# Status of the Fermi velocity and density of states near the Fermi level calculations for crystals that contain titanium

In this round I calculated Fermi velocity and density of states near the Fermi level for 19 crystals that contain titanium using ABINIT 10.8.3 with PBE, and I list the values here. Before these calculations, the structures had been relaxed with PBEsol. The mean atomic mass in the table is not a calculated result. It follows directly from the formula of each crystal.

| crystal | mean Fermi velocity (×10⁵ m/s) | mean atomic mass (u) | DOS within 0.2 eV of the Fermi level (states/eV per atom) |
|---|---|---|---|
| TiTaSi2 (Immm) | 5.530 | 71 | 0.477 |
| Ti2SiGe (P2/m) | 3.482 | 49 | 0.554 |
| HfTi (R-3m) | 3.783 | 113 | 1.613 |
| TiTa (WC type) | 3.296 | 114 | 1.436 |
| TiAl2Cu (P4/mmm) | 4.567 | 41 | 0.459 |
| TiAlCoPt (Pmmm) | 2.662 | 82 | 0.880 |
| TiVCN (P3m1) | 1.987 | 31 | 0.960 |
| TiTaSi2 (Pmm2) | 4.984 | 71 | 0.547 |
| TiTaSiGe (Pmm2) | 4.963 | 82 | 0.556 |
| TiN (rock salt) | 7.222 | 31 | 0.409 |
| TiNbC2 (R-3m) | 6.183 | 41 | 0.312 |
| TiVB2 (P4/mmm) | 5.922 | 30 | 0.379 |
| TiMoSeS (P3m1) | 3.790 | 64 | 0.700 |
| TiNbC2 (P4/mmm) | 6.321 | 41 | 0.316 |
| TiAlCu (I4mm) | 2.964 | 46 | 0.710 |
| TiRh3 (Cu3Au type) | 4.199 | 89 | 0.867 |
| ZrTiSi2 (Pmmm) | 4.678 | 49 | 0.505 |
| TiTa (CsCl type) | 3.804 | 114 | 1.958 |
| TiTaSi2 (Pmmm) | 5.031 | 71 | 0.544 |

On the whole, a lower density of states near the Fermi level is mostly found in the crystals whose Fermi velocity is higher. I note an exception in TiTa (CsCl type) compared with TiAlCu: its Fermi velocity is higher (3.804 ×10⁵ m/s versus 2.964 ×10⁵ m/s), while its density of states near the Fermi level is higher (1.958 states/eV per atom versus 0.710 states/eV per atom). I also found TiRh3 and Ti2SiGe to go against the trend. The Fermi velocity of TiRh3 is higher, at 4.199 ×10⁵ m/s compared with 3.482 ×10⁵ m/s for Ti2SiGe, but its density of states near the Fermi level is higher, at 0.867 states/eV per atom against 0.554 states/eV per atom. The 3 crystals that contain aluminium have a mean Fermi velocity of 3.398 ×10⁵ m/s, while the others average 4.698 ×10⁵ m/s. TiMoSeS and TiTa (CsCl type) have nearly the same Fermi velocity (3.790 ×10⁵ m/s and 3.804 ×10⁵ m/s), yet their density of states near the Fermi level differs clearly, at 0.700 states/eV per atom against 1.958 states/eV per atom.